### Calculated maximum zone-centre phonon frequency without LO shift, elastic constant C11, elastic constant C13 and Debye temperature of crystals that contain indium

The data set covers 10 crystals that contain indium. For each of them it gives the maximum zone-centre phonon frequency without LO shift, elastic constant C11, elastic constant C13 and Debye temperature, calculated with MACE-MPA-0 using MACE 0.3.16.

| crystal | structure | max. phonon at Γ, no LO shift (cm⁻¹) | C11 (GPa) | C13 (GPa) | elastic Debye temperature (K) |
|---|---|---|---|---|---|
| Al3InO6 | R-3 | 735 | 377 | 110.6 | 704 |
| ScInCu2O4 | P-3m1 | 679 | 176 | 86.0 | 366 |
| InBSbN | R3m | 650 | 89 | 42.0 | 244 |
| Ga2InB2P5 | I-4m2 | 493 | 136 | 74.4 | 386 |
| Al2In3P5 | R3m | 430 | 136 | 47.0 | 348 |
| GaInS3 | P6_3/mmc | 331 | 112 | 45.9 | 304 |
| Ga4InSb4P | I-4 | 322 | 78 | 39.0 | 239 |
| AlInPt6 | P4/mmm | 224 | 257 | 175.3 | 259 |
| Ga2InSb3 | R3 | 200 | 78 | 23.9 | 218 |
| In5Ag | P4/mmm | 106 | 48 | 32.8 | 90 |

The highest maximum zone-centre phonon frequency without LO shift in the table belongs to Al3InO6, at 735 cm⁻¹, and the lowest to In5Ag, at 106 cm⁻¹. A higher Debye temperature usually goes with a higher maximum zone-centre phonon frequency without LO shift in this table, with some exceptions. One exception is Al2In3P5: its Debye temperature is higher than that of InBSbN (348 K against 244 K), yet its maximum zone-centre phonon frequency without LO shift is lower, at 430 cm⁻¹ against 650 cm⁻¹.